Here we compare 14 crystals of space group I4/mmm in terms of their volume per atom and maximum zone-centre phonon frequency without LO shift. The values were computed with PET-OMat-S, using UPET. Unlike the other columns, the mean atomic mass is not calculated but read off from the formula.

| crystal | volume per atom (Å³) | max. phonon at Γ, no LO shift (cm⁻¹) | mean atomic mass (u) |
|---|---|---|---|
| Rb5Cd2As3 | 34.8 | 136.6 | 87.7 |
| HgPb4Se5 | 29.0 | 151.2 | 142.4 |
| Sc2MnS4Cl2 | 28.5 | 368.6 | 38.2 |
| Hf2Pb3S7 | 25.1 | 374.8 | 100.2 |
| Zr2Au | 21.3 | 199.2 | 126.5 |
| TaAl2Ag | 16.8 | 277.2 | 85.7 |
| YNi2Ge2 | 16.2 | 257.5 | 70.3 |
| ZrV2Co2 | 14.8 | 288.6 | 62.2 |
| Co2Ni3Si10 | 13.0 | 390.6 | 38.3 |
| AlGa2Fe9 | 11.8 | 359.2 | 55.8 |
| VNi2 | 11.6 | 268.2 | 56.1 |
| AlCo2Cu2 | 11.5 | 318.7 | 54.4 |
| FeCo4Ni4 | 10.9 | 267.7 | 58.5 |
| Ti2VN3 | 9.4 | 587.5 | 31.4 |

Crystals with a higher mean atomic mass mostly show a lower maximum zone-centre phonon frequency without LO shift, even if a few do not follow this pattern. One exception is Hf2Pb3S7: its mean atomic mass of 100.2 u is higher than that of VNi2 (56.1 u), but its maximum zone-centre phonon frequency without LO shift, 374.8 cm⁻¹, is higher than the 268.2 cm⁻¹ of VNi2. The maximum zone-centre phonon frequency without LO shift is highest for Ti2VN3 (587.5 cm⁻¹) and lowest for Rb5Cd2As3 (136.6 cm⁻¹). If we separate out the 3 crystals that contain vanadium, their mean maximum zone-centre phonon frequency without LO shift comes to 381.4 cm⁻¹, while the rest average 281.9 cm⁻¹.